All values in the table below are results of calculations with PBEsol in Quantum ESPRESSO 7.5. They give the maximum zone-centre phonon frequency without LO shift and minimum direct gap of 7 crystals of space group Pm-3m.

| crystal | max. phonon at Γ, no LO shift (cm⁻¹) | minimum direct gap (eV) |
|---|---|---|
| Ca3NF3 | 365.9 | 2.2 |
| Ca3BiN | 299.1 | 0.3 |
| Na3AgO | 343.3 | 0.6 |
| Li3OF | 758.7 | 5.5 |
| Ca3SbAs | 316.7 | 0.4 |
| Mg3ZnO4 | 513.0 | 3.4 |
| Mg3TeC | 515.3 | 0.7 |

A higher maximum zone-centre phonon frequency without LO shift goes, as a rule, with a larger minimum direct gap. The tendency does not hold for Mg3TeC and Ca3NF3. With a maximum zone-centre phonon frequency without LO shift of 515.3 cm⁻¹, Mg3TeC exceeds Ca3NF3 (365.9 cm⁻¹), but the minimum direct gap of Mg3TeC, 0.7 eV, is smaller than that of Ca3NF3, 2.2 eV. Averaged over the 3 crystals that contain oxygen, the minimum direct gap is 3.2 eV, compared with 0.9 eV for the others.